I calculated the mean nearest-neighbour distance, work function and density of states near the Fermi level of 10 films with (110) faces that contain copper with PBE in VASP, and the table below lists the results.

\begin{tabular}{lrrrrr}
\hline
crystal & crystal structure & film & mean nearest-neighbour distance (Å) & work function (eV) & DOS within 0.2 eV of the Fermi level (states/eV per atom) \\
\hline
CuAu(110) & P4/mmm & 6.1 Å & 2.706 & 4.95 & 0.317 \\
YZn2Cu3(110) & – & 7 Å, Zn at the surface & 2.706 & 4.13 & 0.624 \\
ZnCuSn(110) & Fmmm & 9.1 Å & 2.586 & 4.26 & 0.382 \\
Zn2CuO3(110) & – & 10 Å, Cu at the surface & 1.934 & 5.76 & 0.331 \\
NiCuAgSn(110) & F-43m & 6.7 Å & 2.650 & 4.56 & 0.515 \\
ScCu(110) & CsCl type & 13.8 Å & 2.720 & 3.55 & 0.892 \\
YCu(110) & – & 7 Å, Y at the surface & 2.930 & 3.19 & 0.913 \\
CuSn4(110) & Ccce & 8.5 Å & 2.702 & 4.02 & 0.434 \\
Zr2CuOs(110) & P4/mmm & 4.6 Å & 2.655 & 3.86 & 0.923 \\
Al2Ni3Cu(110) & – & 12 Å, Cu at the surface & 2.449 & 4.76 & 0.546 \\
\hline
\end{tabular}

The mean nearest-neighbour distance and the work function tend to move in opposite directions in this table, although a few rows break the pattern. One exception is CuAu(110): its mean nearest-neighbour distance is larger than that of ZnCuSn(110) (2.706 Å against 2.586 Å), yet its work function is larger (4.95 eV against 4.26 eV). YZn2Cu3(110) and Zr2CuOs(110) also go against the trend. YZn2Cu3(110) has the larger mean nearest-neighbour distance of the two (2.706 Å against 2.655 Å), but its work function is larger than that of Zr2CuOs(110) (4.13 eV against 3.86 eV). The mean nearest-neighbour distance of YCu(110), 2.930 Å, is the largest mean nearest-neighbour distance here, while that of Zn2CuO3(110), 1.934 Å, is the smallest mean nearest-neighbour distance.